# Results for crystals of two elements: density of states near the Fermi level and Fermi velocity

We report the calculated density of states near the Fermi level and Fermi velocity of 19 crystals of two elements. All values come from PBEsol runs in FLEUR.

```json
[
  {"crystal": "Al3Cu", "structure": "Cu3Au type", "DOS within 0.2 eV of the Fermi level (states/eV per atom)": 0.353, "mean Fermi velocity (×10⁵ m/s)": 12.756},
  {"crystal": "ZnCd", "structure": "WC type", "DOS within 0.2 eV of the Fermi level (states/eV per atom)": 0.265, "mean Fermi velocity (×10⁵ m/s)": 12.624},
  {"crystal": "In3Sn", "structure": "I4/mmm", "DOS within 0.2 eV of the Fermi level (states/eV per atom)": 0.425, "mean Fermi velocity (×10⁵ m/s)": 11.991},
  {"crystal": "GaPb", "structure": "C2/m", "DOS within 0.2 eV of the Fermi level (states/eV per atom)": 0.414, "mean Fermi velocity (×10⁵ m/s)": 11.207},
  {"crystal": "In3Pd", "structure": "I4/mmm", "DOS within 0.2 eV of the Fermi level (states/eV per atom)": 0.401, "mean Fermi velocity (×10⁵ m/s)": 10.137},
  {"crystal": "BN", "structure": "WC type", "DOS within 0.2 eV of the Fermi level (states/eV per atom)": 0.212, "mean Fermi velocity (×10⁵ m/s)": 8.856},
  {"crystal": "TaMo", "structure": "Cmmm", "DOS within 0.2 eV of the Fermi level (states/eV per atom)": 0.663, "mean Fermi velocity (×10⁵ m/s)": 7.011},
  {"crystal": "LaH2", "structure": "fluorite", "DOS within 0.2 eV of the Fermi level (states/eV per atom)": 0.317, "mean Fermi velocity (×10⁵ m/s)": 5.084},
  {"crystal": "VSi2", "structure": "I4/mmm", "DOS within 0.2 eV of the Fermi level (states/eV per atom)": 0.399, "mean Fermi velocity (×10⁵ m/s)": 5.082},
  {"crystal": "TiW2", "structure": "I4/mmm", "DOS within 0.2 eV of the Fermi level (states/eV per atom)": 0.937, "mean Fermi velocity (×10⁵ m/s)": 4.463},
  {"crystal": "TaNi3", "structure": "I4/mmm", "DOS within 0.2 eV of the Fermi level (states/eV per atom)": 0.374, "mean Fermi velocity (×10⁵ m/s)": 4.382},
  {"crystal": "PtRh", "structure": "R-3m", "DOS within 0.2 eV of the Fermi level (states/eV per atom)": 1.678, "mean Fermi velocity (×10⁵ m/s)": 4.371},
  {"crystal": "CoNi3", "structure": "R-3m", "DOS within 0.2 eV of the Fermi level (states/eV per atom)": 1.222, "mean Fermi velocity (×10⁵ m/s)": 2.958},
  {"crystal": "CoRh", "structure": "C2/m", "DOS within 0.2 eV of the Fermi level (states/eV per atom)": 1.626, "mean Fermi velocity (×10⁵ m/s)": 2.723},
  {"crystal": "Co2Cu", "structure": "P4/mmm", "DOS within 0.2 eV of the Fermi level (states/eV per atom)": 1.353, "mean Fermi velocity (×10⁵ m/s)": 2.591},
  {"crystal": "InNi3", "structure": "Cu3Au type", "DOS within 0.2 eV of the Fermi level (states/eV per atom)": 1.074, "mean Fermi velocity (×10⁵ m/s)": 2.261},
  {"crystal": "HfCl2", "structure": "fluorite", "DOS within 0.2 eV of the Fermi level (states/eV per atom)": 1.259, "mean Fermi velocity (×10⁵ m/s)": 2.071},
  {"crystal": "CoH3", "structure": "ReO3 type", "DOS within 0.2 eV of the Fermi level (states/eV per atom)": 0.765, "mean Fermi velocity (×10⁵ m/s)": 1.889},
  {"crystal": "AlCo3", "structure": "Cu3Au type", "DOS within 0.2 eV of the Fermi level (states/eV per atom)": 1.589, "mean Fermi velocity (×10⁵ m/s)": 1.567}
]
```

Crystals with a higher Fermi velocity tend to have a lower density of states near the Fermi level. PtRh departs from this trend: its Fermi velocity of 4.371 ×10⁵ m/s exceeds the 1.889 ×10⁵ m/s of CoH3, yet its density of states near the Fermi level of 1.678 states/eV per atom is higher than the 0.765 states/eV per atom of CoH3. The mean Fermi velocity is 2.346 ×10⁵ m/s among the 5 crystals that contain cobalt and 7.307 ×10⁵ m/s among the others. TaNi3 and PtRh have nearly the same Fermi velocity (4.382 ×10⁵ m/s and 4.371 ×10⁵ m/s) but clearly different densities of states near the Fermi level (0.374 states/eV per atom and 1.678 states/eV per atom).